Band gaps of crystals of space group P3m1

The band gaps given here for 8 crystals of space group P3m1 were obtained by calculation, using SCAN as implemented in GPAW 26.7.0. Structural relaxation was done beforehand with PBE, and the values here were calculated on those structures. The mean atomic mass in the table is not a result of the calculations. It follows directly from the chemical formula.

```
crystal     mean atomic mass (u)  band gap (eV)
MgZn2HgS4                  60.49          1.307
CdPbTeSe                  131.55          0.892
Ga3As2P                    65.00          0.868
HgPbTe2                   165.75          0.313
AlGaInSb3                  96.13          0.000
CdHgPCl                    94.86          0.000
NbSnPbC                   107.71          0.000
MgCu3Se2S2                 54.63          0.000
```

In this table, the mean atomic mass and the band gap show no clear relation to each other.